Using VASP 6.6.1 with PBE, we obtained the formation energy, density and product of resistivity and mean free path of 7 crystals of space group P4/mmm that contain molybdenum, listed below.

\begin{tabular}{lrrr}
\hline
crystal & formation energy (eV/atom) & density (g/cm³) & resistivity × mean free path (×10⁻¹⁶ Ω m²) \\
\hline
NbMo & 0.19 & 9.11 & 6.1 \\
FeMo & 0.15 & 9.18 & 9.1 \\
AlCuMo2 & 0.00 & 8.00 & 9.5 \\
Al2Mo & -0.06 & 4.32 & 15.7 \\
TiTaMo2 & -0.10 & 10.65 & 5.0 \\
TiAl2Mo & -0.23 & 5.22 & 12.7 \\
AlCo2Mo & -0.30 & 8.17 & 13.2 \\
\hline
\end{tabular}

The product of resistivity and mean free path is largest for Al2Mo (15.7 ×10⁻¹⁶ Ω m²) and smallest for TiTaMo2 (5.0 ×10⁻¹⁶ Ω m²). The product of resistivity and mean free path and the density broadly move in opposite directions: where the product of resistivity and mean free path is larger, the density is mostly lower.

Compare FeMo and NbMo: the product of resistivity and mean free path is larger for FeMo (9.1 ×10⁻¹⁶ Ω m² against 6.1 ×10⁻¹⁶ Ω m²), while the density of FeMo is higher (9.18 g/cm³ against 9.11 g/cm³). On average, the product of resistivity and mean free path is 12.8 ×10⁻¹⁶ Ω m² for the 4 crystals that contain aluminium and 6.7 ×10⁻¹⁶ Ω m² for the others.

The densities here may be slightly too low, since PBE usually gives volumes slightly larger than measured.